What you see in the table are the electron affinity, ionisation energy and band gap of 12 films that contain phosphorus, calculated with LDA using GPAW. We took the structures as relaxed with PBE and did not relax them again.

| crystal | crystal structure | film | electron affinity (eV) | ionisation energy (eV) | band gap (eV) |
|---|---|---|---|---|---|
| AlGa4P5(010) | Imm2 | 9.7 Å | 4.63 | 5.6 | 0.960 |
| LiP5(100) | Pna2_1 | 15.7 Å | 4.05 | 4.7 | 0.683 |
| GaAlP2(11-20) | P3m1 | 9.7 Å | 4.20 | 5.8 | 1.604 |
| GaP(10-10) | wurtzite | 13.4 Å | 4.08 | 5.4 | 1.317 |
| Ga4As3P(010) | Cm | 6.0 Å | 4.91 | 5.3 | 0.360 |
| Al2PN(11-20) | R3m | 5.2 Å | 4.58 | 5.3 | 0.745 |
| In3SbP2(11-20) | P3m1 | 8.7 Å | 4.31 | 5.1 | 0.826 |
| Ga2SbP(110) | Pmn2_1 | 10.7 Å | 4.10 | 5.0 | 0.863 |
| Ga4SbAsP2(11-20) | – | 8 Å, As at the surface | 4.20 | 5.4 | 1.183 |
| AlInP2(11-20) | R3m | 4.0 Å | 3.80 | 5.8 | 2.032 |
| AlGa3AsP3(010) | Cm | 3.9 Å | 3.97 | 5.8 | 1.853 |
| Al2Ga3As3P2(100) | Imm2 | 4.0 Å | 3.75 | 5.6 | 1.879 |

The ionisation energy and the band gap mostly go up together here. Where the ionisation energy is higher, the band gap is usually larger too. Not every pair fits. For Ga4As3P(010) the ionisation energy is 5.3 eV and for Ga2SbP(110) it is 5.0 eV, so Ga4As3P(010) is ahead there. Its band gap, however, is smaller: 0.360 eV for Ga4As3P(010), 0.863 eV for Ga2SbP(110). Group the crystals into those that contain aluminium, 6 of them, and the others. The mean band gap is 1.512 eV for the first group and 0.872 eV for the second.